Calculated transverse speed of sound and band gap for crystals that contain oxygen

The table lists transverse speed of sound and band gap for 10 crystals that contain oxygen. All values were calculated with PBEsol in the unnamed code.

```
crystal,structure,transverse speed of sound (km/s),band gap (eV)
WO3,ReO3 type,4.33,0.6
TaAl2SbO8,Cm,3.71,2.9
LuGaO3,P6_3cm,3.15,2.8
Ce2GdO3,P-3m1,3.14,0.0
Ca2PtO4,Pbam,3.02,1.0
Lu3AlO6,R-3,2.96,4.3
ThHf2O6,P-31m,2.80,4.5
NaLaPb2O6,P4/mmm,2.54,0.0
MgZnCd2O4,Amm2,2.17,0.4
RbCOF3,P2_1/c,1.36,6.3
```

The highest transverse speed of sound belongs to WO3 (4.33 km/s), and the lowest transverse speed of sound to RbCOF3 (1.36 km/s). Here the band gap of a crystal does not help to predict its transverse speed of sound.

With PBEsol, expect band gaps that are usually too small compared with measurement. These calculations do not show whether all of these crystals can be made. Some exist only on paper.